## Computed elastic constant C44, Debye temperature and density of states near the Fermi level of crystals of three elements

Unnamed-code calculations with PBEsol give the elastic constant C44, Debye temperature and density of states near the Fermi level of the 19 crystals of three elements listed here.

| crystal | structure | C44 (GPa) | elastic Debye temperature (K) | DOS within 0.2 eV of the Fermi level (states/eV per atom) |
|---|---|---|---|---|
| Zr2VN3 | I4/mmm | 104 | 673.52 | 0.5 |
| Nb4CN2 | I-4m2 | 110 | 637.14 | 0.5 |
| Ti2GaN | R3m | 120 | 632.18 | 0.5 |
| HfW2C3 | P-3m1 | 235 | 533.90 | 0.4 |
| Al3Ru4Mo | I4/mmm | 111 | 509.39 | 0.4 |
| TaAl5Rh4 | P4/mmm | 127 | 477.30 | 0.3 |
| HfMnN2 | P3m1 | 70 | 461.28 | 0.8 |
| TiAlCu2 | P4/mmm | 109 | 453.96 | 0.6 |
| Ta2AsP | P-6m2 | 205 | 422.70 | 0.2 |
| TiWGe | I4mm | 100 | 409.20 | 0.5 |
| AgRhRu2 | P3m1 | 66 | 405.14 | 1.0 |
| RhIrW6 | Pm-3 | 94 | 357.84 | 1.0 |
| TiTaGe2 | R-3m | 105 | 312.30 | 0.6 |
| Co2SeS | P-6m2 | 16 | 310.21 | 0.9 |
| NiPt2Sn | P4/mmm | 82 | 308.09 | 0.4 |
| Mg2PtSn | P6_3/mmc | 37 | 270.81 | 0.2 |
| AuRhSn2 | P-3m1 | 54 | 229.59 | 0.4 |
| CuAgSn | half-Heusler | 25 | 209.75 | 0.4 |
| K4PbP2 | R-3m | 7 | 166.80 | 0.9 |

Zr2VN3 has the highest Debye temperature (673.52 K), K4PbP2 the lowest (166.80 K). Where the elastic constant C44 is higher, the Debye temperature is usually higher too. The trend does not hold for Ta2AsP and Zr2VN3: with a higher elastic constant C44 (205 GPa against 104 GPa), Ta2AsP has a lower Debye temperature (422.70 K against 673.52 K).